Calculated formation energy and longitudinal speed of sound for crystals of space group I4/mcm that contain aluminium

For this exercise we calculated the formation energy and longitudinal speed of sound of 7 crystals of space group I4/mcm that contain aluminium with PBEsol, using the unnamed code, and collected the results in the table.

```
crystal   formation energy (eV/atom)  longitudinal speed of sound (km/s)
Al5Co                          −0.27                                 7.1
Al5Cu                          −0.03                                 6.4
Ti5AlSb2                       −0.56                                 6.0
Ba3AlO5                        −2.66                                 4.7
Th2AlH4                        −0.51                                 4.6
Th2Al                          −0.21                                 3.4
AlInTe2                        −0.35                                 3.1
```

We looked for a link between the longitudinal speed of sound and the formation energy in this table and found none that is clear. No crystal in the table exceeds Al5Cu in formation energy (−0.03 eV/atom), and none falls below Ba3AlO5 (−2.66 eV/atom).